Crystals of space group Fddd that contain silicon: computed lattice parameter a, minimum optical phonon frequency, maximum zone-centre phonon frequency without LO shift and lattice parameter b

For 8 crystals of space group Fddd that contain silicon, lattice parameter a, minimum optical phonon frequency, maximum zone-centre phonon frequency without LO shift and lattice parameter b were calculated with PBEsol in the unnamed code. The table sums up what came out.

| crystal | a (Å) | min. optical phonon at Γ (cm⁻¹) | max. phonon at Γ, no LO shift (cm⁻¹) | b (Å) |
|---|---|---|---|---|
| ZrSi2 | 5.066 | 169.5 | 378 | 8.60 |
| HfSi2 | 5.006 | 128.5 | 381 | 8.53 |
| TaSi2 | 4.758 | 144.6 | 422 | 8.40 |
| NbSi2 | 4.774 | 189.8 | 413 | 8.38 |
| TiSi2 | 4.762 | 188.9 | 441 | 8.18 |
| Si2Ge | 5.259 | -83.2 | 256 | 7.95 |
| VSi2 | 4.507 | 201.7 | 480 | 7.93 |
| WSi2 | 4.558 | 160.5 | 406 | 7.88 |

The largest lattice parameter a in the table belongs to Si2Ge, at 5.259 Å, and the smallest to VSi2, at 4.507 Å. Sorting by maximum zone-centre phonon frequency without LO shift mostly sorts by lattice parameter a in reverse: crystals with a higher maximum zone-centre phonon frequency without LO shift generally show a smaller lattice parameter a. Compare TiSi2 with WSi2: TiSi2 has the higher maximum zone-centre phonon frequency without LO shift, 441 cm⁻¹ against 406 cm⁻¹, and still its lattice parameter a is larger, 4.762 Å against 4.558 Å. Moving down the group along VSi2 4.507 Å, NbSi2 4.774 Å, TaSi2 4.758 Å gives no steady trend in the lattice parameter a. When reading the table, treat any frequency listed as negative as imaginary. That tells us the structure would not stay in this form.